Computed distance to the site's neighbours and gap between filled and empty levels of point defects in crystals that contain oxygen

This table records the calculated distance to the site's neighbours and gap between filled and empty levels for 18 point defects in crystals that contain oxygen. All calculations were done with r2SCAN+rVV10 in the unnamed code.

| crystal | crystal structure | defect | mean distance to neighbours (Å) | gap between filled and empty levels (eV) |
|---|---|---|---|---|
| Sr3MoO6 | P2_1/c | Se-doped, cell of 40 atoms | 2.6248 | 2.04 |
| CaHf2PbO6 | Imm2 | Ag-doped, cell of 40 atoms | 2.5600 | 0.00 |
| Ba2In2O5 | Ima2 | Se-doped, cell of 36 atoms | 2.5104 | 1.18 |
| Y2O3 | C2/m | Sn-doped, cell of 30 atoms | 2.4388 | 0.56 |
| Ti3PbO7 | P2_1/m | Sb-doped, cell of 44 atoms | 2.2643 | 0.00 |
| YAlO3 | Pnma | Pb-doped, cell of 40 atoms | 2.2123 | 0.52 |
| Ca2SnO4 | Pbam | Pb-doped, cell of 28 atoms | 2.1950 | 2.83 |
| AlAgO2 | Pna2_1 | Pb-doped, cell of 32 atoms | 2.1464 | 0.00 |
| TiO2 | Pnma | In-doped, cell of 24 atoms | 2.1236 | 0.00 |
| MgZnGeSnO6 | R3 | In-doped, cell of 40 atoms | 2.0970 | 0.00 |
| InGaZnO4 | R3m | Mn-doped, cell of 28 atoms | 2.0446 | 0.08 |
| NiMoO4 | P2/c | Ga-doped, cell of 24 atoms | 1.9821 | 0.00 |
| Mg2Al3GaO8 | R-3m | Co-doped, cell of 28 atoms | 1.9341 | 2.44 |
| Si2N2O | Cmc2_1 | 6.25% Ru | 1.9068 | 1.47 |
| MgZnO2 | Pmc2_1 | 25% Ga | 1.9012 | 0.00 |
| CsLiMoO4 | F-43m | Co-doped, cell of 28 atoms | 1.8890 | 0.00 |
| BaBiO3 | C2/m | 25% As | 1.8716 | 1.00 |
| ZnGeO3 | R-3 | Si-doped, cell of 40 atoms | 1.8032 | 3.39 |

The values did not reveal any clear link between the gap between filled and empty levels and the distance to the site's neighbours.